# Mean nearest-neighbour distance and surface energy of films with (010) faces

9 films with (010) faces listed. Their mean nearest-neighbour distance and surface energy were calculated with PET-MAD-S 1.6, run in UPET.

```
crystal	crystal structure	film	mean nearest-neighbour distance (Å)	surface energy (J/m²)
NiPtSi2(010)	Pmc2_1	5.8 Å	2.297	2.198
Pt2SiGe(010)	Pmc2_1	18.0 Å	2.420	1.780
Si2Ge3Sn2C(010)	Cm	9.7 Å	2.226	0.580
Na2CdCl4(010)	Pbam	17.7 Å	2.655	0.270
AlGaInAs3(010)	Imm2	10.4 Å	2.483	0.683
AuPdSn8(010)	C222	11.5 Å	2.784	0.406
TiPdSi2(010)	P2_1/m	7.0 Å	2.422	1.285
Sn2Sb2Se5(010)	Cm	5.9 Å	2.645	0.074
Mg2Cd3Te3Se2(010)	Cm	8.9 Å	2.638	0.353
```

Trend: larger mean nearest-neighbour distance, lower surface energy. It holds for most rows, not all. One case that does not fit: Pt2SiGe(010) against Si2Ge3Sn2C(010). The mean nearest-neighbour distance of Pt2SiGe(010) is larger (2.420 Å against 2.226 Å). Its surface energy is higher (1.780 J/m² against 0.580 J/m²).